Results for crystals that contain oxygen: band gaps

This table holds calculated band gaps for 13 crystals that contain oxygen. The calculations used rSCAN and were run in VASP 6.6.1. Before these calculations, I relaxed the crystal structures with PBE. Mean atomic masses are taken from the formulas and are not calculated results.

```
crystal            band gap (eV)  mean atomic mass (u)
Sc2CO (R3m)                 1.32                 29.48
V2Cu2O7 (C2/m)              1.29                 31.00
MgZn2O3 (P6_3mc)            1.79                 33.84
CdSO4 (Pmn2_1)              3.67                 34.74
Ga2In2SiO8 (C2/m)           2.12                 40.40
Na2TaNbO6 (R3)              3.09                 41.58
TaNbV2O8 (Immm)             0.00                 41.98
TiTaO4 (Cmmm)               0.00                 48.80
Ag3PO4 (P-43n)              0.52                 52.32
InCuO2 (R-3m)               0.50                 52.59
ReO3 (ReO3 type)            0.00                 58.55
Ag3SbO4 (P-43n)             0.00                 63.67
Ir3WO8 (P2/m)               0.00                 74.04
```

Crystals with a larger band gap mostly have a lower mean atomic mass. Na2TaNbO6 does not follow this: its band gap is larger than that of V2Cu2O7 (3.09 eV against 1.29 eV), yet its mean atomic mass is higher (41.58 u against 31.00 u). Comparing CdSO4 with Sc2CO gives another exception, since for CdSO4 a larger band gap (3.67 eV against 1.32 eV) comes together with a mean atomic mass that is higher (34.74 u against 29.48 u).